## The ionisation energy, band gap and mean nearest-neighbour distance of films that contain indium

What follows is a table of 10 films that contain indium. For each, the ionisation energy, band gap and mean nearest-neighbour distance come from calculations with PBE, carried out in the unnamed plane-wave code.

| crystal | crystal structure | film | ionisation energy (eV) | band gap (eV) | mean nearest-neighbour distance (Å) |
|---|---|---|---|---|---|
| GaInSb2(11-20) | R3m | 11.4 Å | 4.521 | 0.46 | 2.73 |
| Al2Ga2InAs2P3(010) | Cm | 8.0 Å | 5.324 | 1.29 | 2.40 |
| LaInCu2O4(010) | C2/m | 5.5 Å | 3.926 | 0.96 | 1.92 |
| AlGa2In2As5(11-20) | R3m | 4.2 Å | 5.278 | 1.64 | 2.49 |
| Ga5InAs3P3(10-10) | P31m | 18.1 Å | 4.945 | 0.93 | 2.42 |
| Al2GaIn2P5(11-20) | R3m | 8.0 Å | 5.476 | 1.43 | 2.39 |
| GaIn3N4(010) | Cm | 8.7 Å | 5.362 | 0.50 | 2.04 |
| CuInS2(11-20) | P6_3/mmc | 9.8 Å | 5.479 | 0.89 | 2.25 |
| InCuSe2(110) | I-42d | 6.2 Å | 5.155 | 0.81 | 2.43 |
| In2WO6(001) | P4_2/mnm | 14.5 Å | 4.786 | 1.27 | 1.98 |

The mean nearest-neighbour distance ranges from 1.92 Å for LaInCu2O4(010) up to 2.73 Å for GaInSb2(11-20). Knowing the band gap of a crystal here tells us little about its mean nearest-neighbour distance.